# Mean nearest-neighbour distance and effective hole mass for single layers

The table lists mean nearest-neighbour distance and effective hole mass for 10 single layers, calculated with PBEsol in VASP 6.6.1.

| crystal | mean nearest-neighbour distance (Å) | hole mass (mₑ) |
|---|---|---|
| NaBiCl4 | 2.7115 | 2.27 |
| GeSnSe4 | 2.5931 | 0.37 |
| GaS | 2.3308 | 3.32 |
| Zr2Se3S | 2.6222 | 0.17 |
| W3MoTe2Se6 | 2.5520 | 0.52 |
| W2TeSe3 | 2.5551 | 0.47 |
| PdSe2 | 2.4048 | 1.03 |
| W3MoS8 | 2.3967 | 0.44 |
| W2TeS3 | 2.4473 | 0.51 |
| Ga4TeSeS2 | 2.3916 | 0.21 |

The largest mean nearest-neighbour distance belongs to NaBiCl4, at 2.7115 Å. The smallest belongs to GaS, at 2.3308 Å. For these crystals, effective hole mass and mean nearest-neighbour distance are not related in any evident way.